**Density and formation energy for a set of crystals of space group P3m1**

We calculated the density and formation energy for 13 crystals of space group P3m1 and collected the results in the table below. The method was PBE+D3(BJ), and the program was GPAW.

```json
[
  {"crystal": "MgCdAsCl", "density (g/cm³)": 3.7, "formation energy (eV/atom)": -0.5563},
  {"crystal": "TiSnSe3S", "density (g/cm³)": 5.4, "formation energy (eV/atom)": -0.7602},
  {"crystal": "BSbP2", "density (g/cm³)": 4.9, "formation energy (eV/atom)": 0.2172},
  {"crystal": "Zn3SeS2", "density (g/cm³)": 4.6, "formation energy (eV/atom)": -0.7987},
  {"crystal": "HfTiSn3Se5S5", "density (g/cm³)": 5.5, "formation energy (eV/atom)": -0.8081},
  {"crystal": "ZnBeSe2", "density (g/cm³)": 4.9, "formation energy (eV/atom)": -0.6626},
  {"crystal": "MgZnO2", "density (g/cm³)": 4.2, "formation energy (eV/atom)": -2.0627},
  {"crystal": "V2Sn3Se8S2", "density (g/cm³)": 5.7, "formation energy (eV/atom)": -0.4614},
  {"crystal": "HfTiPtSe6", "density (g/cm³)": 7.6, "formation energy (eV/atom)": -0.9200},
  {"crystal": "AlGa2SbP2", "density (g/cm³)": 4.2, "formation energy (eV/atom)": -0.2934},
  {"crystal": "Ge2TeS3", "density (g/cm³)": 4.8, "formation energy (eV/atom)": -0.2524},
  {"crystal": "HfMoTeSe3", "density (g/cm³)": 7.8, "formation energy (eV/atom)": -0.7157},
  {"crystal": "LiInTe2", "density (g/cm³)": 5.0, "formation energy (eV/atom)": -0.5152}
]
```

Sorting the crystals by density did not put the formation energy in any clear order. Averaged over the 3 crystals that contain zinc, the formation energy was -1.1747 eV/atom. Averaged over the others, it was -0.5066 eV/atom.